# Crystals of two elements: Drude plasma energy, minimum optical phonon frequency and product of resistivity and mean free path

We calculate the Drude plasma energy, minimum optical phonon frequency and product of resistivity and mean free path of 14 crystals of two elements. We use PBE and run the calculations in VASP 6.6.1. The table below shows the results.

```
crystal   structure  Drude plasma energy (eV)  min. optical phonon at Γ (cm⁻¹)  resistivity × mean free path (×10⁻¹⁶ Ω m²)
WSi2         I4/mmm                      2.70                           252.25                                        49.1
Pt3Sn    Cu3Au type                      2.23                            82.64                                        32.3
LiAl          Fd-3m                      3.00                           266.73                                        32.3
BaAl4        I4/mmm                      3.83                            75.18                                        25.4
BaLi2        P6/mmm                      3.35                           164.90                                        21.2
Al2Ni          Immm                      5.90                           198.09                                        12.6
LaC2         I4/mmm                      5.60                           271.83                                        12.5
MnAu2        I4/mmm                      6.39                           101.86                                        11.9
TiH2       fluorite                      2.86                          1108.36                                        10.9
ScB2         P6/mmm                      5.55                           413.95                                        10.0
Au3Pd    Cu3Au type                      6.95                            86.53                                         9.9
AlB2         P6/mmm                      9.05                           286.24                                         9.0
W3Mo          Fm-3m                      7.22                           168.82                                         8.4
AgMo3          Cmmm                      6.40                            23.04                                         8.1
```

At the top of the minimum optical phonon frequency scale stands TiH2, with 1108.36 cm⁻¹. At the bottom stands AgMo3, with 23.04 cm⁻¹. We find no clear link between the Drude plasma energy and the minimum optical phonon frequency in these crystals.